For 10 crystals that contain germanium I calculated the mean nearest-neighbour distance and density with LDA, using SIESTA 5.4.2. The results are in the table.

```
crystal,mean nearest-neighbour distance (Å),density (g/cm³)
HfSiGe2O8 (Pmmm),1.8626,6.83
HfGeO4 (Cmmm),1.9350,8.07
Nb2Si3GeC4 (R3m),1.9742,5.09
Sr2SiGeO6 (Fm-3m),1.9777,6.05
MgGe2SnO4 (I4mm),2.0383,4.96
PtIr3SiGe3 (Pm),2.4413,13.97
SiGe4Sn3 (P3m1),2.5326,5.29
TaGe (Cmmm),2.5831,11.43
MgGeTeSe (P-6m2),2.6448,3.86
Ge2SnSe3 (P4/mmm),2.8065,5.94
```

PtIr3SiGe3 had the highest density in the table (13.97 g/cm³), and MgGeTeSe had the lowest density (3.86 g/cm³). Plotting the density against the mean nearest-neighbour distance for these crystals gave no clear pattern. Measured volumes are usually slightly larger than those from LDA, so its densities come out slightly too high. The calculations did not establish that every crystal here can be made. Several are known only on paper.